### Calculated mean nearest-neighbour distance, band gap and density of crystals that contain phosphorus

For 8 crystals that contain phosphorus, the mean nearest-neighbour distance, band gap and density were calculated with AM05 using ABINIT. The results are given in the table.

```
crystal           mean nearest-neighbour distance (Å)  band gap (eV)  density (g/cm³)
Li2P2C (I4/mmm)                                2.0262            1.0             1.22
BP (zinc blende)                               1.9585            1.1             3.00
NbP (WC type)                                  2.5196            0.0             6.64
MoP (WC type)                                  2.4349            0.0             7.49
GaBSbP (P3m1)                                  2.1485            0.6             5.09
InBSbP (P3m1)                                  2.1996            0.2             5.38
TaP (WC type)                                  2.5143            0.0            11.43
WP (WC type)                                   2.4433            0.0            12.56
```

Grouping the table by whether the crystals contain boron gives a mean band gap of 0.6 eV for those 3 crystals and 0.2 eV for the others. A larger mean nearest-neighbour distance is mostly accompanied by a smaller band gap in this table.